The values of density and volume per atom below were calculated, not measured. They cover 14 crystals with the zinc-blende structure and were obtained with SevenNet-0+D3(BJ) in SevenNet. The formula of each crystal fixes its mean atomic mass. The calculations play no part in it.

| crystal | density (g/cm³) | mean atomic mass (u) | volume per atom (Å³) |
|---|---|---|---|
| InSb | 5.599 | 118 | 35.1 |
| AgI | 5.674 | 117 | 34.4 |
| CdSe | 5.520 | 96 | 28.8 |
| GaSb | 5.526 | 96 | 28.8 |
| ZnTe | 5.679 | 96 | 28.2 |
| MgSe | 3.308 | 52 | 25.9 |
| InP | 4.741 | 73 | 25.5 |
| GaAs | 5.246 | 72 | 22.9 |
| MgS | 2.105 | 28 | 22.2 |
| GaP | 4.151 | 50 | 20.1 |
| CuCl | 4.323 | 49 | 19.0 |
| GaN | 6.035 | 42 | 11.5 |
| BP | 3.056 | 21 | 11.4 |
| BN | 3.529 | 12 | 5.8 |

The largest volume per atom belongs to InSb. The smallest belongs to BN. Where the volume per atom is larger, the mean atomic mass is usually higher too.

The tendency does not hold for MgS and CuCl. MgS has a larger volume per atom (22.2 Å³ vs. 19.0 Å³). Its mean atomic mass is nonetheless lower (28 u vs. 49 u). Each step down the group in GaN 11.5 Å³, GaP 20.1 Å³, GaAs 22.9 Å³, GaSb 28.8 Å³ brings a rise in the volume per atom.